**Calculated values of density of states near the Fermi level, Fermi velocity and shear modulus for a set of crystals of two elements**

We ran r2SCAN+D3(BJ) calculations in GPAW 26.7.0 for 9 crystals of two elements, and the table shows the resulting density of states near the Fermi level, Fermi velocity and shear modulus.

| crystal | structure | DOS within 0.2 eV of the Fermi level (states/eV per atom) | mean Fermi velocity (×10⁵ m/s) | shear modulus (GPa) |
|---|---|---|---|---|
| Li3Ag | Fm-3m | 0.34 | 8.20 | 8.14 |
| SnTe2 | R-3m | 0.53 | 5.00 | 12.16 |
| Li3In | Fm-3m | 0.36 | 9.20 | 16.75 |
| LiHg | CsCl type | 0.28 | 12.47 | 20.04 |
| ZrTe2 | CdI2 type | 0.22 | 3.98 | 21.06 |
| LiIn | CsCl type | 0.27 | 13.11 | 23.99 |
| TiSe2 | CdI2 type | 0.23 | 3.26 | 27.02 |
| Li3Ge | Fm-3m | 0.31 | 7.93 | 27.33 |
| CdSe | rock salt | 0.18 | 3.14 | 35.82 |

Looking at shear modulus and density of states near the Fermi level side by side, most crystals with a higher shear modulus show a lower density of states near the Fermi level. An example that goes the other way: the shear modulus of Li3Ge (27.33 GPa) is higher than that of ZrTe2 (21.06 GPa), and still Li3Ge has a higher density of states near the Fermi level, 0.31 states/eV per atom compared with 0.22 states/eV per atom.